For this table we took 12 crystals that contain lead and ran r2SCAN calculations in GPAW to get their minimum optical phonon frequencies. The mean atomic mass in the table was not a calculated result. It followed directly from the formula.

| crystal | min. optical phonon at Γ (cm⁻¹) | mean atomic mass (u) |
|---|---|---|
| Hg3PbTe4 (P-43m) | 10.29 | 165 |
| Pb3Te2Se (P-3m1) | 15.98 | 159 |
| Pb4TeSeS2 (P3m1) | 21.45 | 137 |
| Pb4Se3S (P4/mmm) | −48.24 | 137 |
| Pb2SeS (P3m1) | 29.49 | 131 |
| BaAlPb (P-6m2) | −59.93 | 124 |
| SnPbSeS (R3m) | 31.96 | 109 |
| SiGe2Pb (P-4m2) | 57.68 | 95 |
| Al2Pb (antifluorite) | 140.94 | 87 |
| ZnPbP2 (I-42d) | 63.70 | 84 |
| Li2CdPb (Heusler) | 67.82 | 83 |
| Li2MgPb (Heusler) | 127.26 | 61 |

We saw minimum optical phonon frequency run against mean atomic mass in the main, so that a higher mean atomic mass usually went with a lower minimum optical phonon frequency. Pb3Te2Se and BaAlPb were among the cases that broke the trend. With 159 u, Pb3Te2Se had a mean atomic mass that was higher than the 124 u of BaAlPb, and still its minimum optical phonon frequency of 15.98 cm⁻¹ was higher than the −59.93 cm⁻¹ of BaAlPb.

When we listed the phonon frequencies, we gave imaginary ones a minus sign. So a negative value in that table meant the structure was not stable in this form.